The maximum atomic spin moment and maximum gap near the Fermi level listed here for 7 point defects in crystals that contain bismuth are calculated values (HSE06, the unnamed code). Geometries come from an earlier relaxation with r2SCAN.

```json
[
  {"crystal": "BiFeO3", "crystal structure": "R3c", "defect": "P-doped, cell of 30 atoms", "max. spin moment of an atom (μB)": 3.9, "max. gap near the Fermi level (eV)": 0.80},
  {"crystal": "InAg2BiS4", "crystal structure": "Pmn2_1", "defect": "Sn-doped, cell of 32 atoms", "max. spin moment of an atom (μB)": 0.1, "max. gap near the Fermi level (eV)": 0.90},
  {"crystal": "BiVO4", "crystal structure": "I4_1/a", "defect": "Ge-doped, cell of 24 atoms", "max. spin moment of an atom (μB)": 0.1, "max. gap near the Fermi level (eV)": 1.51},
  {"crystal": "Ti4Bi2O11", "crystal structure": "C2/m", "defect": "Ge-doped, cell of 51 atoms", "max. spin moment of an atom (μB)": 0.2, "max. gap near the Fermi level (eV)": 2.17},
  {"crystal": "GeBi2O5", "crystal structure": "Cmc2_1", "defect": "Bi vacancy, cell of 31 atoms", "max. spin moment of an atom (μB)": 0.1, "max. gap near the Fermi level (eV)": 2.36},
  {"crystal": "SrBiClO2", "crystal structure": "Cmcm", "defect": "16.7% Se", "max. spin moment of an atom (μB)": 0.6, "max. gap near the Fermi level (eV)": 3.18},
  {"crystal": "MoBiF6", "crystal structure": "R-3", "defect": "Mo-on-Bi antisite, cell of 32 atoms", "max. spin moment of an atom (μB)": 2.1, "max. gap near the Fermi level (eV)": 3.30}
]
```

The table shows no clear relation between maximum gap near the Fermi level and maximum atomic spin moment.